This table holds the volume per atom, density and band gap for 10 crystals with the rock-salt structure. None of it is measured: the numbers were computed with r2SCAN+D3(BJ)-ATM, using the unnamed plane-wave code.

<table>
<tr><th>crystal</th><th>volume per atom (Å³)</th><th>density (g/cm³)</th><th>band gap (eV)</th></tr>
<tr><td>LiCl</td><td>16.33</td><td>2.155</td><td>7.433</td></tr>
<tr><td>NaCl</td><td>21.58</td><td>2.249</td><td>6.064</td></tr>
<tr><td>LiF</td><td>7.82</td><td>2.753</td><td>10.474</td></tr>
<tr><td>NaF</td><td>11.95</td><td>2.918</td><td>7.366</td></tr>
<tr><td>NaBr</td><td>25.70</td><td>3.324</td><td>5.062</td></tr>
<tr><td>NaI</td><td>32.84</td><td>3.790</td><td>4.528</td></tr>
<tr><td>LaS</td><td>25.24</td><td>5.625</td><td>0.000</td></tr>
<tr><td>LaSe</td><td>28.12</td><td>6.434</td><td>0.000</td></tr>
<tr><td>LaTe</td><td>33.79</td><td>6.549</td><td>0.000</td></tr>
<tr><td>ZrC</td><td>12.99</td><td>6.601</td><td>0.000</td></tr>
</table>

For the 3 entries that contain lanthanum, the mean band gap comes to 0.000 eV. For all other entries it is 5.847 eV. Where the band gap is larger, the density is usually lower. Take LiF (band gap 10.474 eV, density 2.753 g/cm³) and LiCl (band gap 7.433 eV, density 2.155 g/cm³). The first has the larger band gap, but its density is higher, which goes against the trend.